# Crystals that contain silicon and their computed bulk modulus, shear modulus, maximum zone-centre phonon frequency without LO shift and Poisson's ratio

Here we gather the calculated bulk modulus, shear modulus, maximum zone-centre phonon frequency without LO shift and Poisson's ratio of 6 crystals that contain silicon. Every value was obtained with rev-vdW-DF2 using CP2K 2026.2.

```
crystal      structure  bulk modulus (GPa)  shear modulus (GPa)  max. phonon at Γ, no LO shift (cm⁻¹)  Poisson's ratio
SiSnC2           P-6m2               69.83                   23                                880.00           0.3521
TiSiC2           P-6m2              161.83                   57                                787.38           0.3426
Si3Ge5Pb2        I-4m2               51.80                   31                                355.67           0.2512
Si2SnC            Fmm2               89.92                   56                                670.99           0.2432
SiSn       zinc blende               53.97                   37                                333.11           0.2232
SiGe       zinc blende               73.06                   55                                396.44           0.1963
```

The two ends of the table in maximum zone-centre phonon frequency without LO shift are SiSnC2, with 880.00 cm⁻¹, and SiSn, with 333.11 cm⁻¹, the former having the highest maximum zone-centre phonon frequency without LO shift and the latter the lowest maximum zone-centre phonon frequency without LO shift. On the whole, the Poisson's ratio and the maximum zone-centre phonon frequency without LO shift rise together: where the Poisson's ratio is higher, the maximum zone-centre phonon frequency without LO shift is mostly higher too, with some exceptions. Compare Si3Ge5Pb2 with Si2SnC: Si3Ge5Pb2 has the higher Poisson's ratio, 0.2512 against 0.2432, while its maximum zone-centre phonon frequency without LO shift of 355.67 cm⁻¹ is lower than the 670.99 cm⁻¹ of Si2SnC.